The table lists 9 films with (10-10) faces with their mean nearest-neighbour distance and surface energy. Every value comes from my PET-OMat-S calculations in UPET.

| crystal | crystal structure | film | mean nearest-neighbour distance (Å) | surface energy (J/m²) |
|---|---|---|---|---|
| ZrTaC2(10-10) | R-3m | 5.6 Å | 2.083 | 3.2 |
| Ta2C(10-10) | CdI2 type | 8.0 Å | 2.149 | 3.2 |
| FeNi(10-10) | R-3m | 5.0 Å | 2.442 | 2.3 |
| Ti(10-10) | hcp | 12.7 Å | 2.856 | 1.8 |
| MgCo2(10-10) | P6_3/mmc | 4.1 Å | 2.435 | 1.6 |
| LiNbS2(10-10) | P6_3/mmc | 14.4 Å | 2.486 | 1.3 |
| Al2Cu(10-10) | CdI2 type | 9.8 Å | 2.511 | 1.0 |
| MgTe(10-10) | NiAs type | 11.0 Å | 2.940 | 0.4 |
| Pb6SeS5(10-10) | P-3m1 | 7.3 Å | 2.749 | 0.3 |

There is a loose tendency for crystals with a higher surface energy to have a smaller mean nearest-neighbour distance. I'd point out Ti(10-10) and LiNbS2(10-10) as a counterexample. Ti(10-10) has a surface energy of 1.8 J/m² and LiNbS2(10-10) one of 1.3 J/m², while their mean nearest-neighbour distances are 2.856 Å and 2.486 Å, so the mean nearest-neighbour distance of Ti(10-10) is larger.